Net spin moment per atom, volume per atom and formation energy of crystals of space group Cm: calculated values

Calculations with PBE+U in VASP gave the net spin moment per atom, volume per atom and formation energy shown below for 10 crystals of space group Cm.

| crystal | net moment per atom (μB) | volume per atom (Å³) | formation energy (eV/atom) |
|---|---|---|---|
| Gd3In2Cu5Se8 | 1.167 | 23.20 | -1.087 |
| Ca5EuAg3Si5 | 0.517 | 23.72 | -0.455 |
| Na4Co3O6 | 0.538 | 14.49 | -1.498 |
| V6AgO15 | 0.045 | 12.63 | -2.178 |
| NaTi3FeO8 | 0.000 | 11.49 | -3.008 |
| SrFeNiO4 | 0.000 | 14.46 | -1.845 |
| RbTi3CrO8 | 0.231 | 12.17 | -3.133 |
| GaInCo3O6 | 0.000 | 12.19 | -1.684 |
| Nb2CoPb3O9 | 0.200 | 14.19 | -2.216 |
| LiCr3Al8O17 | 0.103 | 11.36 | -3.065 |

Crystals with a larger volume per atom mostly have a higher formation energy as well. Nb2CoPb3O9 departs from the tendency relative to GaInCo3O6: a larger volume per atom (14.19 Å³ against 12.19 Å³) with a lower formation energy (-2.216 eV/atom against -1.684 eV/atom). With a volume per atom of 12.17 Å³ for RbTi3CrO8 and 12.19 Å³ for GaInCo3O6, the two are almost equal in volume per atom. Their formation energy, at -3.133 eV/atom and -1.684 eV/atom, is not.